Table of density and effective electron mass: crystals that contain germanium

Here you will find 8 crystals that contain germanium together with their density and effective electron mass. Every value comes from a PBEsol calculation run in VASP.

```
crystal            density (g/cm³)  electron mass (mₑ)
SiGe2PbO8 (P3m1)               3.1                 0.4
K6Au2Si5Ge3 (Pm)               3.5                 0.7
Ge3SnSe2S6 (P1)                3.7                 0.4
Si3GeC4 (P3m1)                 4.0                 0.3
Si3Ge2SnN8 (C2/m)              5.7                 0.3
Si3Ge2PbC6 (P31m)              5.9                 0.4
Ge2SnTe2Se (P3m1)              6.3                 0.2
GePb3Te4 (R3m)                 7.7                 0.1
```

The density spans from 3.1 g/cm³ for SiGe2PbO8 up to 7.7 g/cm³ for GePb3Te4. The effective electron mass mostly runs against the density: when the density is higher, the effective electron mass is usually smaller. An example that goes the other way: the density of Si3Ge2PbC6 (5.9 g/cm³) is higher than that of Si3GeC4 (4.0 g/cm³), and still Si3Ge2PbC6 has a larger effective electron mass, 0.4 mₑ compared with 0.3 mₑ. If you split the table, the 5 crystals that contain silicon come to a mean density of 4.4 g/cm³, compared with 5.9 g/cm³ for the rest.